Table of change in volume per atom and distance to the site's neighbours, point defects in crystals that contain ruthenium

This table holds calculated change in volume per atom and distance to the site's neighbours for 11 point defects in crystals that contain ruthenium. The method was HSE06, and the program was the unnamed code.

| crystal | crystal structure | defect | change in volume (%) | mean distance to neighbours (Å) |
|---|---|---|---|---|
| Al6Ni3PtRu2 | P4/mmm | 8.33% Ge | 0.47 | 2.733 |
| Ru | hcp | 2.78% Ag | 0.63 | 2.715 |
| Sr2RuO4 | I4/mmm | 25% Cl | 34.71 | 2.666 |
| Al3Ru4Mo | I4/mmm | Cu-doped, cell of 32 atoms | 0.05 | 2.637 |
| AlRu | CsCl type | 25% Sb | 5.32 | 2.618 |
| TiRu | CsCl type | Fe-doped, cell of 32 atoms | −0.59 | 2.618 |
| Ba2LaRuO6 | R-3 | S-doped, cell of 30 atoms | 3.51 | 2.345 |
| CaRuO3 | P6_322 | Y-doped, cell of 30 atoms | −0.63 | 2.286 |
| CaRuPb2O6 | R-3 | In-doped, cell of 30 atoms | −1.23 | 2.226 |
| BaRuO3 | R-3m | F-doped, cell of 30 atoms | 1.17 | 2.169 |
| SrRuP2O8 | C2/m | As-doped, cell of 36 atoms | 1.32 | 1.684 |

The change in volume per atom and the distance to the site's neighbours show no clear relation in this table. Of all entries, Al6Ni3PtRu2 with 8.33% Ge shows the largest distance to the site's neighbours, 2.733 Å. At the other end is As-doped SrRuP2O8, with 1.684 Å.